For 6 crystals of space group P6_3mc, the mean nearest-neighbour distance, effective hole mass, band gap and elastic constant C11 given here come from PBE calculations run in GPAW.

```
crystal   mean nearest-neighbour distance (Å)  hole mass (mₑ)  band gap (eV)  C11 (GPa)
ZnHgS2                                   2.42             0.2            0.4      83.07
Zn3Te2Se                                 2.58             0.2            0.6      79.69
ZnS                                      2.36             0.4            2.0     117.53
VGaC2                                    1.92             0.5            0.5     262.13
NbAlC2                                   2.01             0.7            0.6     263.29
TaGaC2                                   2.03             3.1            0.6     274.27
```

The elastic constant C11 ranges from 79.69 GPa for Zn3Te2Se to 274.27 GPa for TaGaC2. A higher elastic constant C11 generally goes with a larger effective hole mass across these crystals. Averaged over the 3 crystals that contain carbon, the elastic constant C11 is 266.56 GPa, compared with 93.43 GPa for the rest.